Scope: 14 bromine-doped crystals. Quantities: substitution energy, maximum gap near the Fermi level and distance to the site's neighbours. Method: PBE+D3(BJ), run in VASP.

| crystal | crystal structure | defect | substitution energy (eV) | max. gap near the Fermi level (eV) | mean distance to neighbours (Å) |
|---|---|---|---|---|---|
| MoSe2 | P6_3/mmc | Br-doped, cell of 24 atoms | 0.987 | 0.5 | 2.61 |
| WMoSeS3 | Pm | Br-doped, cell of 24 atoms | 1.055 | 0.6 | 2.63 |
| W2Se3S | P3m1 | Br-doped, cell of 24 atoms | 1.842 | 0.6 | 2.63 |
| WSeS | P6_3mc | Br-doped, cell of 24 atoms | 1.347 | 0.5 | 2.63 |
| W2TeS3 | Pmn2_1 | Br-doped, cell of 24 atoms | 0.520 | 0.5 | 2.65 |
| AlPS4 | P222 | Br-doped, cell of 24 atoms | 0.332 | 1.5 | 2.72 |
| Ga4TeSe2S | P3m1 | Br-doped, cell of 32 atoms | 0.853 | 0.4 | 2.72 |
| ZrS2 | CdI2 type | Br-doped, cell of 27 atoms | −0.052 | 0.8 | 2.80 |
| ZrHfSe2S2 | Pm | Br-doped, cell of 24 atoms | −0.420 | 0.6 | 2.80 |
| HfSn2SeS5 | P3m1 | Br-doped, cell of 36 atoms | −0.488 | 0.8 | 2.86 |
| SnSeS | P3m1 | Br-doped, cell of 27 atoms | −0.187 | 0.8 | 2.90 |
| ZrNCl | R-3m | Br-doped, cell of 24 atoms | 0.340 | 1.7 | 3.03 |
| BiSbTe2Se | R3m | Br-doped, cell of 30 atoms | −0.263 | 0.2 | 3.07 |
| Sb2TeSeS | R3m | Br-doped, −1.5% biaxial strain in the (0001) plane, cell of 35 atoms | 0.613 | 0.4 | 3.07 |

Br-doped W2Se3S has the highest substitution energy in the table, 1.842 eV, and Br-doped HfSn2SeS5 the lowest, −0.488 eV. As a rule, the substitution energy is lower for the crystals whose distance to the site's neighbours is larger. The tendency does not hold for Br-doped Sb2TeSeS and Br-doped ZrHfSe2S2. Although Br-doped Sb2TeSeS has the larger distance to the site's neighbours, 3.07 Å against 2.80 Å, its substitution energy of 0.613 eV is higher than the −0.420 eV of Br-doped ZrHfSe2S2. For the 4 crystals that contain tungsten, the mean substitution energy is 1.191 eV, compared with 0.172 eV for the others.

All defects are neutral, and defect energies refer to atoms exchanged with the pure elements.